Using VASP with rSCAN, we computed the maximum atomic spin moment, degree of spin polarisation near the Fermi level and density of states near the Fermi level of 11 crystals that contain cobalt. The table gives the values. All calculations started from structures that had been relaxed with PBE.

```
crystal	structure	max. spin moment of an atom (μB)	degree of spin polarisation (%)	DOS within 0.2 eV of the Fermi level (states/eV per atom)
Mn2CoPd	P-6m2	3.80	9.74	0.35
CoCu	R-3m	1.89	48.70	0.53
FeCoPt2	Cmmm	3.30	56.07	0.64
TiAlCoAg	P4mm	0.89	40.85	0.67
MnFeCo3Ni3	P4mm	3.58	54.43	0.69
Co2NiPt	I4/mmm	2.05	63.52	0.77
InCo2Ni	I4/mmm	1.84	56.81	0.77
Co3Rh	Cmmm	2.01	60.27	0.86
Co3Pd	R-3m	2.00	70.44	0.93
Co2NiAg	P4/mmm	2.01	75.07	1.00
Fe2CoPd	P-6m2	3.02	75.36	1.13
```

The density of states near the Fermi level ranged from 0.35 states/eV per atom for Mn2CoPd to 1.13 states/eV per atom for Fe2CoPd. Crystals with a higher degree of spin polarisation near the Fermi level mostly had a higher density of states near the Fermi level as well, though not in every case. CoCu and TiAlCoAg went against the tendency. The degree of spin polarisation near the Fermi level was higher for CoCu (48.70 %) than for TiAlCoAg (40.85 %), while the density of states near the Fermi level of CoCu (0.53 states/eV per atom) was lower than that of TiAlCoAg (0.67 states/eV per atom).